Below are electron affinity and minimum direct gap for 9 films with (010) faces, as obtained from calculations with PW91 in GPAW. The geometries were taken from a previous relaxation with PBE.

| crystal | crystal structure | film | electron affinity (eV) | minimum direct gap (eV) |
|---|---|---|---|---|
| GaInAsP(010) | Cm | 6.2 Å | 4.5 | 0.8 |
| Al2GaAs2P(010) | – | 12 Å, P at the surface | 4.2 | 1.5 |
| AlGaInAs3(010) | – | 10 Å, As at the surface | 4.2 | 0.9 |
| ZnCd2SeS2(010) | Imm2 | 6.2 Å | 4.2 | 1.6 |
| Al2GaSbAs2(010) | – | 12 Å, Sb at the surface | 4.0 | 0.9 |
| GeSn2Te2Se(010) | P2_1/m | 6.5 Å | 3.9 | 0.8 |
| MgZnCd2Te4(010) | Cm | 9.2 Å | 3.8 | 1.7 |
| MgHf2O5(010) | Cmcm | 10.4 Å | 3.7 | 3.6 |
| Sb4Te3S3(010) | C2/m | 4.1 Å | 3.4 | 1.7 |

Of all entries, GaInAsP(010) shows the largest electron affinity (4.5 eV) and Sb4Te3S3(010) the smallest (3.4 eV). Crystals with a larger electron affinity tend to have a smaller minimum direct gap. The tendency does not hold for Al2GaAs2P(010) compared with GeSn2Te2Se(010). With electron affinity values of 4.2 eV and 3.9 eV, their minimum direct gaps are 1.5 eV and 0.8 eV, so the minimum direct gap of Al2GaAs2P(010) is larger. A second exception is ZnCd2SeS2(010) against Al2GaSbAs2(010): the electron affinity of ZnCd2SeS2(010) is larger (4.2 eV against 4.0 eV), yet its minimum direct gap is larger (1.6 eV against 0.9 eV). The 3 crystals that contain tellurium have a mean electron affinity of 3.7 eV. For the others the mean is 4.1 eV.